## Calculated density of states near the Fermi level and work function for films with (001) faces that contain titanium

The table below lists 15 films with (001) faces that contain titanium with their density of states near the Fermi level and work function. All values were calculated with PBEsol in VASP. The crystal structures had been relaxed with PBE before these calculations.

```
crystal,crystal structure,film,DOS within 0.2 eV of the Fermi level (states/eV per atom),work function (eV)
ZrTiC2(001),–,"9 Å, Ti at the surface",0.15,4.754
Ti2Sb(001),–,"12 Å, Sb at the surface",1.06,4.216
Ti2Ag(001),I4/mmm,12.1 Å,1.71,3.972
Zr2TiC3(001),Immm,4.9 Å,0.45,3.393
Ti2Fe(001),–,"12 Å, Fe at the surface",1.77,4.201
Hf3Ti2C5(001),–,"12 Å, Ti at the surface",0.18,4.924
ZrTi2N3(001),Immm,9.3 Å,0.37,3.446
TiGe2(001),Fddd,8.8 Å,0.94,4.155
TiCu(001),P4/nmm,5.9 Å,2.37,4.179
TiVSi4(001),P2/c,8.1 Å,0.65,4.207
TiN(001),rock salt,6.4 Å,0.40,2.991
TiSi2(001),Cmcm,5.4 Å,0.52,4.488
Ti(001),–,"12 Å, Ti at the surface",2.14,4.109
TiSi(001),Pnma,10.0 Å,0.87,4.130
HfTi4N5(001),Immm,22.9 Å,0.44,3.091
```

The largest work function in the table belongs to Hf3Ti2C5(001), with 4.924 eV, and the smallest to TiN(001), with 2.991 eV. In this table, the work function and the density of states near the Fermi level show no clear relation. A similar work function does not guarantee a similar density of states near the Fermi level. Ti2Fe(001) and TiVSi4(001) have 4.201 eV and 4.207 eV, but 1.77 states/eV per atom and 0.65 states/eV per atom.